Table of crystals that contain selenium with elastic constant C11, band gap and volume per atom

Below are 10 crystals that contain selenium. Their elastic constant C11, band gap and volume per atom were calculated with r2SCAN+D3(BJ). The program was the unnamed code.

```
crystal               C11 (GPa)  band gap (eV)  volume per atom (Å³)
SeCO (R3m)                   11            4.3                23.046
WSe2 (P6_3/mmc)             204            1.1                20.519
CdSe (wurtzite)              74            1.1                28.398
NbSe2 (P6_3/mmc)            151            0.0                22.289
Al2TeSe (R3m)                87            1.3                27.988
Se2C (rutile)                 6            2.5                30.748
PdSe2 (CdI2 type)           148            0.0                19.749
WMoSe4 (P-6m2)              195            1.0                20.490
TaSe2 (P6_3/mmc)            169            0.0                22.258
CeSeO (half-Heusler)        157            1.1                20.516
```

The elastic constant C11 and the volume per atom tend to move in opposite directions. There may be exceptions. Not every pair follows the trend. For WSe2, the elastic constant C11 is 204 GPa and the volume per atom is 20.519 Å³. For PdSe2, they are 148 GPa and 19.749 Å³. So WSe2 has the higher elastic constant C11 but the larger volume per atom.